This memo covers 7 point defects in crystals that contain nitrogen. For each one the table gives the distance to the site's neighbours and density of states near the Fermi level, calculated with r2SCAN in the unnamed plane-wave code.

```json
[
  {"crystal": "Ga2In2AsN3", "crystal structure": "R3m", "defect": "Zn-doped, cell of 32 atoms", "mean distance to neighbours (Å)": 2.0835, "DOS within 0.4 eV of the Fermi level (states/eV per atom)": 0.06},
  {"crystal": "Al3AsN2", "crystal structure": "I-4m2", "defect": "20% Se, −0.75% biaxial strain in the (001) plane", "mean distance to neighbours (Å)": 2.3917, "DOS within 0.4 eV of the Fermi level (states/eV per atom)": 0.10},
  {"crystal": "NbN", "crystal structure": "WC type", "defect": "Sn-doped, cell of 36 atoms", "mean distance to neighbours (Å)": 2.3657, "DOS within 0.4 eV of the Fermi level (states/eV per atom)": 0.24},
  {"crystal": "W2N3", "crystal structure": "–", "defect": "S-doped, sheet, cell of 35 atoms", "mean distance to neighbours (Å)": 2.4144, "DOS within 0.4 eV of the Fermi level (states/eV per atom)": 0.29},
  {"crystal": "HfN", "crystal structure": "rock salt", "defect": "Ce-doped, cell of 32 atoms", "mean distance to neighbours (Å)": 2.3900, "DOS within 0.4 eV of the Fermi level (states/eV per atom)": 0.34},
  {"crystal": "MoN", "crystal structure": "P6_3mc", "defect": "Fe-doped, cell of 32 atoms", "mean distance to neighbours (Å)": 2.1705, "DOS within 0.4 eV of the Fermi level (states/eV per atom)": 0.38},
  {"crystal": "VMoN2", "crystal structure": "P-6m2", "defect": "Ta-doped, cell of 36 atoms", "mean distance to neighbours (Å)": 2.1320, "DOS within 0.4 eV of the Fermi level (states/eV per atom)": 0.45}
]
```

Ta-doped VMoN2 has the highest density of states near the Fermi level in the table, at 0.45 states/eV per atom, and Zn-doped Ga2In2AsN3 the lowest density of states near the Fermi level, at 0.06 states/eV per atom. Knowing the density of states near the Fermi level of a crystal in this set tells me little about its distance to the site's neighbours.